The values in the table were obtained from r2SCAN+D3(BJ) calculations in the unnamed code and cover the volumes per atom of 13 crystals that contain gallium. The mean atomic mass was derived from the formula of each crystal rather than calculated.

```
crystal        structure  mean atomic mass (u)  volume per atom (Å³)
GaAlP2             I-42d                  39.7                  20.2
Al2GaInO6             R3                  33.5                   9.7
ScAlGa2In4N8          C2                  48.9                  13.5
GaS                  R3m                  50.9                  21.5
GaInSe2               Cm                  85.6                  25.6
GaIn3Se3S             Pm                  85.4                  27.4
Sc3Zn2GaO8          R-3m                  33.1                  11.4
AlGa3In2N6          C2/m                  45.8                  10.2
HfGaP2F            P-6m2                  65.8                  18.7
La2AlGaO6           C2/m                  47.1                  11.2
Al2Ga2GeSb2Te         C2                  79.6                  27.5
AlGaAsP               Cm                  50.7                  21.3
Ga2Se3S2              Cm                  62.9                  23.5
```

The mean atomic mass and the volume per atom mostly rose together: crystals with a higher mean atomic mass generally showed a larger volume per atom. ScAlGa2In4N8 did not follow this tendency. Its mean atomic mass was higher than that of GaAlP2 (48.9 u against 39.7 u), yet its volume per atom was smaller, at 13.5 Å³ against 20.2 Å³. The volume per atom ranged from 9.7 Å³ for Al2GaInO6 to 27.5 Å³ for Al2Ga2GeSb2Te, so these two crystals had the smallest and the largest volume per atom in the set.